Density, formation energy and volume per atom of crystals that contain carbon

This entry lists 6 crystals that contain carbon together with their density, formation energy and volume per atom, which I obtained from PBEsol calculations in VASP. The column with mean atomic mass is taken from the formula, not from any calculation.

| crystal | structure | density (g/cm³) | formation energy (eV/atom) | volume per atom (Å³) | mean atomic mass (u) |
|---|---|---|---|---|---|
| TiAu2CO | Amm2 | 10.41 | 0.285 | 14.988 | 93.96 |
| TaNbC2 | P-6 | 10.37 | -0.113 | 11.929 | 74.47 |
| ZrMo2CN2 | I4/mmm | 8.33 | -0.559 | 10.732 | 53.86 |
| Ti2NiCN2 | P3m1 | 5.50 | -0.870 | 9.787 | 32.41 |
| CoCN2 | P6_3/mmc | 4.81 | 0.175 | 8.548 | 24.74 |
| La2H2C | I-4m2 | 3.85 | -0.083 | 25.160 | 58.37 |

There is a tendency for the volume per atom to be larger in crystals whose mean atomic mass is higher, but it does not hold for every pair. An exception I find is TiAu2CO, whose mean atomic mass (93.96 u) is higher than that of La2H2C (58.37 u) while its volume per atom (14.988 Å³) is smaller than that of La2H2C (25.160 Å³). The largest volume per atom here belongs to La2H2C, at 25.160 Å³. At the other end is CoCN2, with 8.548 Å³. For the 3 entries that contain nitrogen, the mean volume per atom comes to 9.689 Å³, compared with 17.359 Å³ for all others.